**Mean nearest-neighbour distance, band gap and net spin moment per atom for a set of crystals that contain oxygen**

Listed here are 10 crystals that contain oxygen with their mean nearest-neighbour distance, band gap and net spin moment per atom, each obtained from an r2SCAN+rVV10 calculation in the unnamed plane-wave code.

| crystal | structure | mean nearest-neighbour distance (Å) | band gap (eV) | net moment per atom (μB) |
|---|---|---|---|---|
| ScFeBi2O6 | R3 | 2.06 | 1.94 | 0.500 |
| SrLuFe2O5 | P4/mmm | 2.08 | 0.00 | 0.939 |
| LaScFeBiO6 | R3 | 2.08 | 1.83 | 0.500 |
| Ir3WO8 | Immm | 1.96 | 0.00 | 0.095 |
| La2MgMnO6 | R-3 | 2.01 | 2.92 | 0.300 |
| ScRu2BiO6 | R3 | 2.07 | 0.00 | 0.200 |
| V2CoO4 | spinel | 1.97 | 0.00 | 1.000 |
| SrCuO2 | Cmcm | 2.10 | 0.00 | 0.246 |
| TiTaO4 | I4_1md | 1.97 | 0.00 | 0.167 |
| MgCd3Co2O6 | P31m | 2.01 | 0.00 | 0.504 |

For mean nearest-neighbour distance, the range runs from 1.96 Å for Ir3WO8 up to 2.10 Å for SrCuO2. In this table, net spin moment per atom and mean nearest-neighbour distance show no clear relation to each other.